Point defects in crystals that contain oxygen: gap between filled and empty levels and defect formation energy

What follows is a table of 21 point defects in crystals that contain oxygen. The gap between filled and empty levels and defect formation energy given for each were calculated in SIESTA 5.4.2 with PBE.

```
crystal	crystal structure	defect	gap between filled and empty levels (eV)	defect formation energy (eV)
TiSn3O8	Cmmm	Sn vacancy (site 2 of 2), cell of 23 atoms	0.00	9.7
SiO2	Pna2_1	Li interstitial, cell of 25 atoms	0.00	1.1
ScAlO3	R3c	Sc vacancy, cell of 39 atoms	0.00	12.7
ZrHf3O8	I-42m	H interstitial, cell of 25 atoms	0.00	2.8
Al2O3	R-3c	Al vacancy, cell of 39 atoms	0.00	11.6
CsNaH2O2	Pm	Na vacancy, cell of 47 atoms	0.00	3.0
AlGaIn2O6	R3	Li interstitial, cell of 41 atoms	0.00	0.4
ZrHfGe2O8	I-4	Cu interstitial, cell of 25 atoms	0.00	5.3
MgMo2P2O10	P1	Mo vacancy (site 2 of 2), cell of 29 atoms	0.02	1.4
HfCdO3	R32	Cd interstitial, cell of 31 atoms	0.09	3.6
ZnCdO2	Cm	Cd-on-Zn antisite (site 2 of 3), cell of 36 atoms	0.10	0.9
InAu7O4	C2/m	O interstitial, cell of 37 atoms	0.36	-0.7
Sc2FeBiO6	R3	Bi-on-Sc antisite (site 1 of 2), cell of 40 atoms	0.87	7.0
ZrO2	P4_2/nmc	O vacancy, cell of 23 atoms	1.03	0.7
GeO2	P4_2/mnm	O interstitial, −2% biaxial strain in the (001) plane, cell of 25 atoms	1.28	6.1
SnSiO4	Cmmm	O vacancy (4-fold site), cell of 23 atoms	1.85	2.9
ZnSiO3	Imm2	O vacancy (site 2 of 4), cell of 29 atoms	1.87	4.8
MgZnGe2O6	Pmc2_1	Mg-on-Zn antisite, cell of 40 atoms	2.27	-2.6
Al2SiO5	Pnnm	O interstitial, cell of 33 atoms	2.96	2.0
Al3GaO6	R-3	O vacancy, cell of 39 atoms	3.64	5.6
P2O5	Fdd2	O vacancy (site 3 of 3), cell of 41 atoms	3.88	1.4
```

If one sorts the table by defect formation energy, the gap between filled and empty levels shows no clear pattern along the list. Here the defects carry no charge, and atoms added or removed are exchanged with the pure elements.